The following table contains calculated values: the minimum optical phonon frequency, elastic constant C11 and elastic constant C33 of 16 crystals that contain indium, obtained with SevenNet-l3i5+D3(BJ) in SevenNet.

```
crystal               min. optical phonon at Γ (cm⁻¹)  C11 (GPa)  C33 (GPa)
YSc2In2N5 (R3m)                                 81.96     327.81        322
GaInS3 (R32)                                    46.57     132.35        124
In2CS (R3m)                                     72.94     142.26        141
GaIn4P5 (I-4)                                   79.11     102.93         99
Sc4InN5 (R-3m)                                  98.65     375.11        364
AlInO3 (R32)                                   147.34     346.71        283
AlIn3O6 (R3)                                   132.41     306.27        230
Na2InH4BrO4 (P4/nmm)                            65.90      42.86         45
Y2ScInO6 (R3)                                  146.66     267.61        172
In2SeS (P-6m2)                                  18.98      68.39         46
GaIn4N5 (I-4)                                  115.77     197.31        178
Ga3In2N5 (R3m)                                  58.85     263.00        306
Ga2InSb3 (P6_3mc)                               19.54      56.56         69
GaInSe2 (R3m)                                   33.68      67.83         37
AlInO3 (R3m)                                   174.96     286.44        304
GaInS2 (R3m)                                    45.14      79.05         33
```

The elastic constant C33 ranges from 33 GPa for GaInS2 to 364 GPa for Sc4InN5. In general, a higher elastic constant C11 goes together with a higher elastic constant C33. Not every pair follows this pattern. For AlIn3O6 the elastic constant C11 is 306.27 GPa and for Ga3In2N5 it is 263.00 GPa, so AlIn3O6 has the higher elastic constant C11, yet the elastic constant C33 of AlIn3O6, 230 GPa, is lower than the 306 GPa of Ga3In2N5. Separating the 4 crystals that contain nitrogen from the others gives mean elastic constants C33 of 292 GPa and 132 GPa, respectively. Although the elastic constant C11 is almost equal for Y2ScInO6 (267.61 GPa) and Ga3In2N5 (263.00 GPa), the elastic constant C33 differs markedly, at 172 GPa against 306 GPa.